This table contains 19 antimony-doped crystals. Their distance to the site's neighbours, change in volume per atom and density of states near the Fermi level were computed in the unnamed code with PBE.

\begin{tabular}{lrrrrr}
\hline
crystal & crystal structure & defect & mean distance to neighbours (Å) & change in volume (\%) & DOS within 0.4 eV of the Fermi level (states/eV per atom) \\
\hline
Ta2NbCN2 & Pm & Sb-doped, cell of 36 atoms & 2.3262 & 1.774 & 0.28 \\
Pt3IrSi4 & Pm & Sb-doped, cell of 32 atoms & 2.7376 & 2.357 & 0.25 \\
W2MoN3 & P3m1 & Sb-doped, cell of 48 atoms & 2.4205 & 1.730 & 0.61 \\
Si5Ge3SnC3 & Cm & Sb-doped, cell of 24 atoms & 2.5157 & 2.298 & 0.17 \\
Si3Ge5Sn2 & R3m & Sb-doped, cell of 30 atoms & 2.7169 & 0.504 & 0.16 \\
V2Si3C5 & P3m1 & Sb-doped, cell of 40 atoms & 2.0903 & 2.179 & 0.39 \\
NiSi2 & fluorite & Sb-doped, cell of 24 atoms & 2.4877 & 4.417 & 0.32 \\
TiSi & Pnma & Sb-doped, cell of 32 atoms & 2.7111 & 2.254 & 0.44 \\
GeSn2C & P-4m2 & Sb-doped, cell of 32 atoms & 2.7853 & 1.924 & 0.22 \\
CdSnTe3 & R3m & Sb-doped, cell of 35 atoms & 3.1223 & 0.096 & 0.59 \\
PtTeSe & P3m1 & Sb-doped, cell of 27 atoms & 2.8886 & 3.252 & 0.35 \\
Li7Pb2 & Cmmm & Sb-doped, cell of 36 atoms & 3.1027 & -0.730 & 0.22 \\
MoSiC2 & P6\_3mc & Sb-doped, cell of 32 atoms & 2.1286 & 2.603 & 0.48 \\
Si2GeSnC2 & P3m1 & Sb-doped, cell of 54 atoms & 2.4698 & 0.937 & 0.15 \\
W3Si4Ge2 & C2/m & Sb-doped, cell of 27 atoms & 2.7576 & 2.700 & 0.21 \\
LaIrGe3 & I4mm & Sb-doped, cell of 25 atoms & 2.5656 & 1.956 & 0.34 \\
Pt8Si5Ge3 & Pm & Sb-doped, cell of 32 atoms & 2.8210 & 1.841 & 0.31 \\
LiRh2Si2 & P4/mbm & Sb-doped, cell of 30 atoms & 2.7279 & 2.934 & 0.31 \\
CdGeAs2 & Amm2 & Sb-doped, cell of 32 atoms & 2.7117 & 1.890 & 0.30 \\
\hline
\end{tabular}

In this set, the change in volume per atom and the density of states near the Fermi level appear to be unrelated. The smallest change in volume per atom was calculated for Sb-doped Li7Pb2 and the largest for Sb-doped NiSi2, with values of −0.730 % and 4.417 % respectively. For Sb-doped Si5Ge3SnC3 and Sb-doped TiSi, the changes in volume per atom of 2.298 % and 2.254 % are close, whereas the densities of states near the Fermi level, 0.17 states/eV per atom and 0.44 states/eV per atom, are not.